# Crystals of space group P2_1/c: mean nearest-neighbour distance and density

PET-OMat-S calculations in UPET 0.3.1 give the mean nearest-neighbour distance and density of the 6 crystals of space group P2_1/c listed here. The mean atomic mass needs no calculation beyond the formula.

| crystal | mean nearest-neighbour distance (Å) | mean atomic mass (u) | density (g/cm³) |
|---|---|---|---|
| SrLiSbS3 | 2.585 | 52.08 | 3.5 |
| Al9Ru2 | 2.523 | 40.45 | 4.1 |
| TlBS3 | 2.183 | 62.27 | 4.5 |
| FeAsS | 2.255 | 54.28 | 6.2 |
| CoAgAs4 | 2.390 | 77.75 | 7.2 |
| WPbO4 | 1.980 | 75.84 | 7.9 |

The density mostly falls as the mean nearest-neighbour distance rises: a larger mean nearest-neighbour distance tends to mean a lower density. Exceptions exist. For CoAgAs4, the mean nearest-neighbour distance is 2.390 Å and the density 7.2 g/cm³, for TlBS3 they are 2.183 Å and 4.5 g/cm³, so the mean nearest-neighbour distance of CoAgAs4 is larger while its density is higher.